Calculations with Quantum ESPRESSO at the PBE level have now been completed for 7 fluorine interstitials, and the table gives their maximum atomic spin moment, defect formation energy and gap between filled and empty levels.

| crystal | crystal structure | defect | max. spin moment of an atom (μB) | defect formation energy (eV) | gap between filled and empty levels (eV) |
|---|---|---|---|---|---|
| Li2MgMn3O8 | R-3m | F interstitial, cell of 29 atoms | 2.38 | 0.5 | 0.000 |
| Li2Se | Immm | F interstitial, +0.5% biaxial strain in the (110) plane, cell of 25 atoms | 0.36 | -1.8 | 0.000 |
| ZnCu2O4 | I4_1/amd | F interstitial, cell of 29 atoms | 0.35 | 0.5 | 0.159 |
| ZrHf2N4 | Pm | F interstitial, cell of 29 atoms | 0.44 | -2.0 | 0.302 |
| MgF2 | Imma | F interstitial, cell of 25 atoms | 0.47 | 0.2 | 0.612 |
| Li6ZnCl8 | Fm-3m | F interstitial, cell of 31 atoms | 0.39 | -0.3 | 0.677 |
| SiO2 | P4_2/mnm | F interstitial, +1.2% biaxial strain in the (001) plane, cell of 25 atoms | 0.47 | 5.1 | 1.077 |

Across these crystals, gap between filled and empty levels does not follow defect formation energy in any obvious way.

The defects are neutral, and their energies are for atoms exchanged with the pure elements.